## Bulk modulus, electron–phonon coupling constant, elastic constant C13 and phonon-limited resistivity at 300 K of crystals of space group P4/mmm

This table gives 16 crystals of space group P4/mmm and their bulk modulus, electron–phonon coupling constant, elastic constant C13 and phonon-limited resistivity at 300 K. All values come from PBEsol calculations run in the unnamed plane-wave code.

| crystal | bulk modulus (GPa) | electron–phonon coupling λ | C13 (GPa) | resistivity from phonons at 300 K (μΩ cm) |
|---|---|---|---|---|
| AlNi5As | 193.04 | 0.075 | 155.8 | 11.5 |
| WMoSi2Ge2 | 205.10 | 0.113 | 95.3 | 17.5 |
| Ru2SiGe | 256.55 | 0.164 | 147.2 | 5.0 |
| BaNaTa2O6 | 199.89 | 0.183 | 88.5 | 12.5 |
| AlIr2W | 297.08 | 0.197 | 206.9 | 5.8 |
| TaWGe4 | 178.14 | 0.231 | 91.2 | 18.1 |
| HfTiGe2 | 120.25 | 0.239 | 37.3 | 43.1 |
| TaNb2Mo3 | 238.42 | 0.271 | 150.3 | 4.5 |
| NbMo3 | 256.59 | 0.276 | 153.5 | 4.5 |
| Ti5Al4Cu | 123.91 | 0.326 | 99.6 | 23.7 |
| HfRu2Ge | 224.84 | 0.348 | 141.9 | 26.5 |
| TaVW2 | 260.91 | 0.407 | 193.5 | 6.4 |
| Ta2AlCu | 179.34 | 0.516 | 132.0 | 27.6 |
| HfTaNb2C4 | 309.30 | 0.692 | 117.7 | 18.4 |
| Ru3WSi2 | 300.65 | 0.712 | 206.5 | 15.7 |
| Ta3GaRu2 | 207.35 | 0.847 | 149.5 | 50.7 |

The lowest elastic constant C13 is found for HfTiGe2, with 37.3 GPa. The highest is found for AlIr2W, with 206.9 GPa. Most crystals with a higher elastic constant C13 also show a higher bulk modulus. Compare AlNi5As and HfTaNb2C4. The elastic constant C13 is 155.8 GPa for AlNi5As and 117.7 GPa for HfTaNb2C4. The bulk modulus is 193.04 GPa for AlNi5As and 309.30 GPa for HfTaNb2C4. So AlNi5As has the higher elastic constant C13 but the lower bulk modulus. The 5 crystals that contain germanium have a mean elastic constant C13 of 102.6 GPa. The others have a mean of 150.3 GPa.